**Mean nearest-neighbour distance, formation energy and density across crystals of space group P3m1 that contain carbon**

We calculated the mean nearest-neighbour distance, formation energy and density of 11 crystals of space group P3m1 that contain carbon with PBEsol, using VASP, and collected the results in the table below. The mean atomic mass comes straight from the formula, not from the calculations.

```
crystal      mean nearest-neighbour distance (Å)  formation energy (eV/atom)  density (g/cm³)  mean atomic mass (u)
ZrTa3Al2C2                                  2.35                     −0.6144           10.027                 89.01
TaCr3CN3                                    2.04                     −0.6011            9.299                 48.87
SrHg2CO                                     2.33                     −0.1346            9.240                103.36
TiTaNb2C2                                   2.16                     −0.5932            9.009                 73.11
TaV2SiC2                                    2.15                     −0.5779            8.312                 55.82
SiSn3C2                                     2.12                      0.4173            6.164                 68.04
V7GeSnC7                                    1.98                      0.2101            5.340                 39.50
ZrSi2SnC2                                   2.04                      0.2858            5.162                 48.35
Si4Sn3C5                                    2.01                      0.8214            4.982                 44.04
Al5Ga5As2C6                                 2.07                      0.2448            4.679                 39.19
Si7Sn3C2                                    2.25                      0.7935            3.811                 48.06
```

The density mostly goes down as the formation energy goes up. The tendency does not hold for SiSn3C2 and Al5Ga5As2C6. With 0.4173 eV/atom, SiSn3C2 has a higher formation energy than Al5Ga5As2C6 (0.2448 eV/atom), while its density, 6.164 g/cm³, is higher than that of Al5Ga5As2C6 (4.679 g/cm³). The range of formation energy runs from −0.6144 eV/atom for ZrTa3Al2C2 up to 0.8214 eV/atom for Si4Sn3C5.